Surface energy and mean nearest-neighbour distance of films with (0001) faces

The table below lists surface energy and mean nearest-neighbour distance for 12 films with (0001) faces, calculated with PET-OMat-S in UPET.

| crystal | crystal structure | film | surface energy (J/m²) | mean nearest-neighbour distance (Å) |
|---|---|---|---|---|
| In2O3(0001) | R-3c | 4.9 Å | 1.08 | 2.05 |
| VSi2(0001) | P6_422 | 6.3 Å | 1.99 | 2.48 |
| MoSi2(0001) | P6_222 | 8.8 Å | 1.71 | 2.51 |
| Cu(0001) | hcp | 6.2 Å | 1.41 | 2.55 |
| Ru(0001) | hcp | 6.4 Å | 2.49 | 2.59 |
| Tc(0001) | hcp | 13.2 Å | 2.15 | 2.60 |
| Li3Al2(0001) | R-3m | 4.7 Å | 0.67 | 2.64 |
| TiPd3(0001) | P6_3/mmc | 11.3 Å | 1.46 | 2.66 |
| Nb2WMo2(0001) | R-3m | 13.8 Å | 3.13 | 2.70 |
| LiZn3(0001) | P6_3/mmc | 4.4 Å | 0.67 | 2.71 |
| Pd2Pt7(0001) | P-31m | 13.5 Å | 1.38 | 2.78 |
| Ti(0001) | hcp | 13.8 Å | 1.72 | 2.82 |

Nb2WMo2(0001) and LiZn3(0001) have nearly the same mean nearest-neighbour distance (2.70 Å and 2.71 Å) but clearly different surface energy (3.13 J/m² and 0.67 J/m²). I see no consistent connection between mean nearest-neighbour distance and surface energy in these data.